Debye temperature and volume per atom of selected crystals that contain chromium

Below are 9 crystals that contain chromium with their Debye temperature and volume per atom. The values come from MACE-MPA-0 calculations in MACE.

```json
[
  {"crystal": "Zr3Ti3CrN7", "structure": "Cm", "elastic Debye temperature (K)": 645, "volume per atom (Å³)": 10.697},
  {"crystal": "Cr2MoSi", "structure": "Ama2", "elastic Debye temperature (K)": 567, "volume per atom (Å³)": 12.598},
  {"crystal": "TiCrH", "structure": "Amm2", "elastic Debye temperature (K)": 493, "volume per atom (Å³)": 9.932},
  {"crystal": "TiCrC", "structure": "R3m", "elastic Debye temperature (K)": 468, "volume per atom (Å³)": 10.963},
  {"crystal": "Cr3PO7", "structure": "R3m", "elastic Debye temperature (K)": 422, "volume per atom (Å³)": 11.946},
  {"crystal": "CrCoAs2", "structure": "Pmc2_1", "elastic Debye temperature (K)": 408, "volume per atom (Å³)": 14.254},
  {"crystal": "Ta3NbCr8", "structure": "P3m1", "elastic Debye temperature (K)": 374, "volume per atom (Å³)": 14.001},
  {"crystal": "ZrCrRu2", "structure": "P4/mmm", "elastic Debye temperature (K)": 354, "volume per atom (Å³)": 15.506},
  {"crystal": "ScCrGa2", "structure": "P4/mmm", "elastic Debye temperature (K)": 339, "volume per atom (Å³)": 16.576}
]
```

There is a general tendency for the Debye temperature to decrease as the volume per atom increases. The tendency does not hold for Cr2MoSi and TiCrC. Although Cr2MoSi has the larger volume per atom of the two (12.598 Å³, 10.963 Å³), its Debye temperature of 567 K is higher than the 468 K of TiCrC.